A table of volume per atom and static permittivity for crystals that contain yttrium

For each of 7 crystals that contain yttrium, the table shows the volume per atom and static permittivity. These are calculated values (PBEsol, the unnamed code).

| crystal | volume per atom (Å³) | static relative permittivity |
|---|---|---|
| YHO2 (Pmn2_1) | 11.28 | 13 |
| Y2ScInF12 (I-42m) | 18.72 | 8 |
| La3YO6 (Cm) | 15.30 | 25 |
| Y3Al2GaIn2N8 (Cm) | 11.91 | 47 |
| LuY2ScO6 (Cm) | 13.86 | 31 |
| Cs2LiYCl6 (Fm-3m) | 27.79 | 10 |
| LiYS2 (I-42d) | 24.77 | 7 |

Of all entries, Y3Al2GaIn2N8 has the highest static permittivity (47) and LiYS2 the lowest static permittivity (7). The volume per atom mostly goes down as the static permittivity goes up. LuY2ScO6 and YHO2 go against this. LuY2ScO6 has the higher static permittivity (31 against 13), yet its volume per atom is larger (13.86 Å³ against 11.28 Å³).